### Results for crystals of three elements: minimum direct gaps

We calculate the minimum direct gaps of 8 crystals of three elements with mBJ, using VASP 6.6.1, and collect the results in the table below. A relaxation with PBEsol precedes these calculations and fixes the structures. Unlike the other columns, the mean atomic mass results from the formula alone.

| crystal | minimum direct gap (eV) | mean atomic mass (u) |
|---|---|---|
| GeCO4 (P2_1) | 6.1 | 24.77 |
| Ca6ZrO8 (Fm-3m) | 5.5 | 30.65 |
| Y2Si2O7 (C2/m) | 7.0 | 31.45 |
| Y3AlO6 (R3) | 6.2 | 38.97 |
| AlBAs2 (P-4m2) | 1.3 | 46.91 |
| InAgO2 (R-3m) | 2.5 | 63.67 |
| LiAg7O4 (C2/m) | 0.9 | 68.84 |
| Zn4Te3Se (P-4m2) | 2.4 | 90.41 |

In most cases a higher mean atomic mass comes with a smaller minimum direct gap. A comparison of Y2Si2O7 and GeCO4 runs against this tendency. Y2Si2O7 has the higher mean atomic mass of the two (31.45 u against 24.77 u), while its minimum direct gap (7.0 eV) is larger than that of GeCO4 (6.1 eV). The minimum direct gap spans from 0.9 eV for LiAg7O4 to 7.0 eV for Y2Si2O7.